Crystals of three elements: longitudinal speed of sound and shear modulus

We calculated the longitudinal speed of sound and shear modulus of 13 crystals of three elements with PET-OMat-S, using UPET. The values are collected below. The column for mean atomic mass is taken from the formula of each crystal rather than calculated.

| crystal | longitudinal speed of sound (km/s) | shear modulus (GPa) | mean atomic mass (u) |
|---|---|---|---|
| Na5Sr2Bi3 (I4/mmm) | 2.7 | 9.80 | 91.71 |
| La3InC (Pm-3m) | 4.0 | 35.16 | 108.71 |
| NaNi4Sb12 (Im-3) | 4.0 | 29.55 | 101.11 |
| CoNiPt2 (Cmmm) | 4.4 | 93.64 | 126.95 |
| Mg6Te5Se (C2/m) | 4.5 | 32.55 | 71.90 |
| In6AsP5 (P3m1) | 4.5 | 30.03 | 76.56 |
| Co3Cu3W2 (Amm2) | 5.1 | 77.95 | 91.89 |
| HfCuN2 (I4_1/amd) | 5.4 | 76.84 | 67.51 |
| Co2Ni3Cu3 (P-4m2) | 5.5 | 73.03 | 60.57 |
| YRh3B (Pm-3m) | 5.8 | 93.54 | 81.69 |
| VCo4Ge (Pmc2_1) | 5.8 | 77.13 | 59.88 |
| Mn2Fe5Co3 (P4/mmm) | 5.9 | 81.26 | 56.59 |
| TaV2C3 (P-62c) | 7.5 | 149.33 | 53.14 |

Sorting by longitudinal speed of sound roughly reverses the order by mean atomic mass: a higher longitudinal speed of sound mostly goes with a lower mean atomic mass. An exception appears with CoNiPt2, whose longitudinal speed of sound of 4.4 km/s exceeds that of Na5Sr2Bi3 (2.7 km/s). Its mean atomic mass, 126.95 u, is nevertheless higher than that of Na5Sr2Bi3, 91.71 u. The same happens for YRh3B compared with HfCuN2. With 5.8 km/s against 5.4 km/s, YRh3B has the higher longitudinal speed of sound of the two, while its mean atomic mass (81.69 u) is higher than that of HfCuN2 (67.51 u).